# Calculated maximum shift of a host atom and outward shift of the neighbours of point defects in crystals that contain nitrogen

Calculations with CHGNet 0.3.0 in the chgnet package gave the maximum shift of a host atom and outward shift of the neighbours of the 13 point defects in crystals that contain nitrogen in this table.

```
crystal,crystal structure,defect,max. shift of a host atom (Å),mean outward shift of neighbours (Å)
Al3GaIn2N6,Cm,"N vacancy (next to 3 Al and 1 Ga), cell of 35 atoms",0.3,0.269
Si2Ge3SnN8,Pm,"Sn-on-Si antisite (site 1 of 2), cell of 28 atoms",0.6,0.249
Ge3N4,P6_3/m,"Ge vacancy, cell of 27 atoms",0.7,0.078
GaAlN2,C222,"Ga-on-Al antisite, −0.5% biaxial strain in the (110) plane, cell of 32 atoms",0.0,0.049
GaInN2,P3m1,"N vacancy (next to 1 Ga and 3 In), cell of 31 atoms",0.3,0.103
Al3InN4,P-43m,"Al vacancy, cell of 31 atoms",0.4,0.333
Si2GeN4,Imma,"Ge vacancy, cell of 27 atoms",0.1,0.102
InAlN2,R3m,"In vacancy, cell of 27 atoms",0.2,0.017
Y2Sc3N5,C2/m,"Sc vacancy (site 2 of 2), cell of 29 atoms",0.3,0.207
Sc2Al2InN5,R3m,"Sc-on-In antisite, cell of 40 atoms",0.1,-0.052
Ta2Nb3N5,P-6m2,"Ta vacancy, cell of 39 atoms",0.1,0.049
Y2ScAlN4,P-42m,"Y vacancy, cell of 31 atoms",0.2,0.223
Sc3InN4,Pmm2,"N vacancy (site 3 of 4), cell of 31 atoms",0.2,0.069
```

- Where the maximum shift of a host atom is larger, the outward shift of the neighbours tends to be larger as well.
- The Ge vacancy in Ge3N4 breaks this tendency: its maximum shift of a host atom is larger than that of the N vacancy in Al3GaIn2N6 (0.7 Å against 0.3 Å), yet its outward shift of the neighbours is smaller (0.078 Å against 0.269 Å).
- The largest outward shift of the neighbours belongs to the Al vacancy in Al3InN4, at 0.333 Å, and the smallest outward shift of the neighbours to the Sc-on-In antisite in Sc2Al2InN5, at −0.052 Å.